## Computed values of maximum shift of a host atom and maximum gap near the Fermi level for phosphorus vacancies in crystals that contain phosphorus

Calculated values of maximum shift of a host atom and maximum gap near the Fermi level are given below for 7 phosphorus vacancies in crystals that contain phosphorus. All were obtained with r2SCAN using VASP 6.6.1.

```
crystal   crystal structure                                     defect  max. shift of a host atom (Å)  max. gap near the Fermi level (eV)
Al3GaP4                  Cm  P vacancy (site 2 of 4), cell of 31 atoms                            0.3                               1.079
B6P5N                    Cm  P vacancy (site 3 of 3), cell of 35 atoms                            0.2                               0.671
B2PN                    R3m                P vacancy, cell of 51 atoms                            0.4                               1.240
Al3Ga2P5                 Cm  P vacancy (site 1 of 5), cell of 29 atoms                            0.2                               1.079
InP             zinc blende                P vacancy, cell of 31 atoms                            0.2                               1.042
BP              zinc blende                P vacancy, cell of 53 atoms                            0.2                               0.720
Sr3P4                  Fdd2  P vacancy (8-fold site), cell of 27 atoms                            0.1                               0.880
```

Of all entries, the maximum gap near the Fermi level is largest for the P vacancy in B2PN (1.240 eV) and smallest for the P vacancy in B6P5N (0.671 eV). Where the maximum gap near the Fermi level is larger, the maximum shift of a host atom is, as a rule, larger too. Against this trend, the maximum shift of a host atom of the P vacancy in Sr3P4 (0.1 Å) is smaller than that of the P vacancy in B6P5N (0.2 Å), even though the maximum gap near the Fermi level of the P vacancy in Sr3P4 (0.880 eV) is larger than that of the P vacancy in B6P5N (0.671 eV).